### A table of point defects in crystals that contain sulfur with their maximum shift of a host atom, outward shift of the neighbours and gap between filled and empty levels

We calculated the maximum shift of a host atom, outward shift of the neighbours and gap between filled and empty levels for 13 point defects in crystals that contain sulfur with PBEsol in GPAW. The results are given in the table.

```
crystal	crystal structure	defect	max. shift of a host atom (Å)	mean outward shift of neighbours (Å)	gap between filled and empty levels (eV)
InBiS3	P2_1/m	In vacancy, cell of 29 atoms	1.110	0.308	0.00
CaGa2S4	Cccm	Ca vacancy, cell of 27 atoms	0.092	0.058	0.00
CdS	rock salt	Cd vacancy, cell of 31 atoms	0.125	0.125	0.00
Zn5CdS6	P3m1	Zn vacancy (site 1 of 5), cell of 35 atoms	0.095	-0.055	0.00
Sn4Se3S5	Cm	S vacancy (site 2 of 3), cell of 23 atoms	0.609	0.066	0.00
MoS2	–	Mo vacancy, sheet, cell of 35 atoms	0.083	0.074	0.10
In2CS	R3m	S vacancy, cell of 27 atoms	0.293	-0.161	0.30
Mn2SeS	R-3m	S vacancy, cell of 27 atoms	0.184	-0.181	0.34
Rb2Li2SeS	P2_1/m	Se vacancy, cell of 23 atoms	0.061	0.022	0.91
GaS	–	S vacancy, sheet, cell of 35 atoms	0.286	-0.241	1.11
WSeS	–	S vacancy, sheet, cell of 35 atoms	0.095	-0.025	1.33
Zr2HfS6	–	Zr vacancy, sheet, cell of 26 atoms	1.943	-0.327	1.34
GeS2	I-42d	Ge vacancy, cell of 29 atoms	0.962	-0.634	2.15
```

As a rule, though not without exceptions, the crystals with the larger outward shift of the neighbours were those with the smaller gap between filled and empty levels. Comparing the Mo vacancy in MoS2 with the Zn vacancy in Zn5CdS6 gave a counterexample. The outward shift of the neighbours of the Mo vacancy in MoS2, 0.074 Å, was larger than that of the Zn vacancy in Zn5CdS6, -0.055 Å, whereas its gap between filled and empty levels, 0.10 eV, was larger than the 0.00 eV found for the Zn vacancy in Zn5CdS6.